# Crystals of three elements, calculated volume per atom and density

For 9 crystals of three elements, the volume per atom and density were computed at the r2SCAN level in VASP and are listed here.

| crystal | structure | volume per atom (Å³) | density (g/cm³) |
|---|---|---|---|
| Cu2AgGe | Pm | 14.2 | 9.0 |
| Al3Ni2Pt | Fmm2 | 13.3 | 8.2 |
| CdHgAs4 | P222_1 | 25.8 | 6.6 |
| La4BiSb3 | Pm-3m | 35.7 | 6.6 |
| CsCd4As3 | P4/mmm | 28.1 | 6.0 |
| MgZnTe2 | R-3m | 25.0 | 5.7 |
| GaIn7Sb8 | P-4m2 | 34.5 | 5.6 |
| V2AlO4 | Imma | 10.3 | 4.5 |
| Al6CoCu | P-6m2 | 14.4 | 4.1 |

The volume per atom was largest for La4BiSb3 (35.7 Å³) and smallest for V2AlO4 (10.3 Å³). We found no clear connection between the volume per atom and the density of these crystals.

Mean atomic mass in u, divided by volume per atom in Å³ and multiplied by 1.6605, gives the density in g/cm³. Cu2AgGe and Al6CoCu had nearly the same volume per atom (14.2 Å³ and 14.4 Å³) but clearly different densities (9.0 g/cm³ and 4.1 g/cm³). Averaged over the 3 crystals that contain aluminium, the volume per atom was 12.7 Å³. For the remaining crystals the mean was 27.2 Å³.